Calculated maximum atomic orbital moment and maximum atomic spin moment of crystals of space group Fm-3m

For 13 crystals of space group Fm-3m, the table gives the maximum atomic orbital moment and maximum atomic spin moment. These are calculated values, obtained with PBEsol+SOC in VASP. We did not relax the structures with the same method: that step had already been done with r2SCAN. The mean atomic mass column is read off the formula of each crystal and was not calculated.

| crystal | mean atomic mass (u) | max. orbital moment of an atom (μB) | max. spin moment of an atom (μB) |
|---|---|---|---|
| HfTiF6 | 42.54 | 0.08 | 1.565 |
| HfVF6 | 42.93 | 0.06 | 2.628 |
| HfTiCl6 | 54.88 | 0.07 | 1.411 |
| MnFe7 | 55.73 | 0.07 | 3.021 |
| Fe7Co | 56.23 | 0.11 | 2.584 |
| Ba2TaFeO6 | 60.74 | 0.03 | 3.966 |
| In2Co6CN | 60.93 | 0.04 | 0.777 |
| TiCu7 | 61.59 | 0.01 | 0.528 |
| MnNi6Sn | 65.73 | 0.02 | 3.320 |
| Ni7W | 74.34 | 0.03 | 0.269 |
| Co7Pt | 75.95 | 0.08 | 1.774 |
| HfTiBr6 | 88.22 | 0.08 | 1.435 |
| CoPt7 | 178.06 | 0.05 | 2.044 |

The maximum atomic spin moment ranges from 0.269 μB for Ni7W up to 3.966 μB for Ba2TaFeO6. We find no clear connection between the maximum atomic spin moment and the mean atomic mass of these crystals. Averaged over the 3 crystals that contain iron, the maximum atomic spin moment is 3.190 μB, compared with 1.575 μB for the remaining crystals. In HfTiF6 1.565 μB, HfTiCl6 1.411 μB, HfTiBr6 1.435 μB, one element moves down its group, but the maximum atomic spin moment does not follow a steady rise or fall.